Films with (001) faces: maximum atomic spin moment and work function

For 17 films with (001) faces, maximum atomic spin moment and work function were computed. The method was PBEsol, and the program was VASP. The table shows the results. These calculations start from structures relaxed with another method, PBE.

| crystal | crystal structure | film | max. spin moment of an atom (μB) | work function (eV) |
|---|---|---|---|---|
| Co2Ir(001) | C2/c | 10.4 Å | 1.7 | 5.3 |
| Ni(001) | fcc | 10.6 Å | 0.7 | 5.0 |
| MnP(001) | Pnma | 11.7 Å | 2.3 | 5.0 |
| VO2(001) | rutile | 4.3 Å | 0.8 | 5.0 |
| Cr3AsP2(001) | – | 9 Å, As at the surface | 1.7 | 4.9 |
| Fe2CoNi(001) | Cmcm | 6.2 Å | 2.9 | 4.9 |
| MnNi2Ge2(001) | Cmcm | 9.9 Å | 3.2 | 4.8 |
| CoTe2(001) | Pnnm | 9.8 Å | 0.0 | 4.8 |
| Cr3SbP2(001) | – | 9 Å, Sb at the surface | 2.0 | 4.7 |
| Fe2CuAuP2(001) | – | 8 Å, P at the surface | 3.1 | 4.4 |
| FeSb2(001) | Pnnm | 8.3 Å | 2.3 | 4.4 |
| MnSi(001) | P2_13 | 9.0 Å | 2.8 | 4.3 |
| InNi2(001) | – | 7 Å, Ni at the surface | 0.2 | 4.1 |
| Fe(001) | bcc | 8.5 Å | 3.0 | 4.0 |
| SrFePbO4(001) | – | 12 Å, Pb at the surface | 2.7 | 3.7 |
| Sr2FeO4(001) | – | 12 Å, Sr at the surface | 2.8 | 2.6 |
| Sr2VO4(001) | I4/mmm | 12.8 Å | 0.7 | 1.9 |

The maximum atomic spin moment is largest for MnNi2Ge2(001) (3.2 μB) and smallest for CoTe2(001) (0.0 μB). In this table, the work function does not follow the maximum atomic spin moment in any clear way. For the 6 crystals that contain iron, the maximum atomic spin moment averages 2.8 μB. For the remaining crystals it averages 1.5 μB.